**Computed elastic constant C12, elastic constant C11, elastic constant C13 and minimum optical phonon frequency of crystals of four elements**

I calculated the elastic constant C12, elastic constant C11, elastic constant C13 and minimum optical phonon frequency of 11 crystals of four elements with PET-MAD-S 1.6 in UPET 0.3.1. The results are in the table.

| crystal | structure | C12 (GPa) | C11 (GPa) | C13 (GPa) | min. optical phonon at Γ (cm⁻¹) |
|---|---|---|---|---|---|
| LiAlPI | P6_3mc | 37.73 | 26 | 6.2 | 20.25 |
| In6SbAs3N2 | P3m1 | 49.68 | 93 | 43.2 | 26.58 |
| SnPbTeS | R3m | 63.09 | 25 | 20.2 | -26.66 |
| BaSnNCl | R3m | 67.17 | 26 | 12.5 | 55.59 |
| InAuPd2Sn2 | P-3m1 | 78.34 | 120 | 62.6 | 38.31 |
| Ti4AlSbC2 | P-6m2 | 80.17 | 261 | 69.2 | 88.33 |
| Nb2Mo2As3C | P3m1 | 88.69 | 297 | 137.8 | 97.43 |
| Al2GaAsN2 | I-4m2 | 105.76 | 196 | 111.9 | 144.80 |
| WMoSiGe | P3m1 | 107.71 | 304 | 150.1 | 176.57 |
| ZrHfGeN | R3m | 112.73 | 257 | 108.2 | 120.94 |
| ZrNb4C2N3 | R-3m | 156.88 | 409 | 187.9 | 85.33 |

- The elastic constant C12 is highest for ZrNb4C2N3 (156.88 GPa) and lowest for LiAlPI (37.73 GPa).
- There is a tendency for the elastic constant C12 to be higher in crystals whose elastic constant C13 is higher.
- In6SbAs3N2 and BaSnNCl go against this. The elastic constant C13 of In6SbAs3N2 is higher (43.2 GPa against 12.5 GPa), but its elastic constant C12 is lower (49.68 GPa against 67.17 GPa).
- Split the table by whether the crystals contain carbon: the 3 that do average 108.58 GPa in elastic constant C12, the others 77.78 GPa.

In the phonon table, negative frequencies stand for imaginary ones. Where one appears, the structure is not stable in this form. Calculations of this kind do not show whether all of these crystals can be made, and some of them exist only on paper.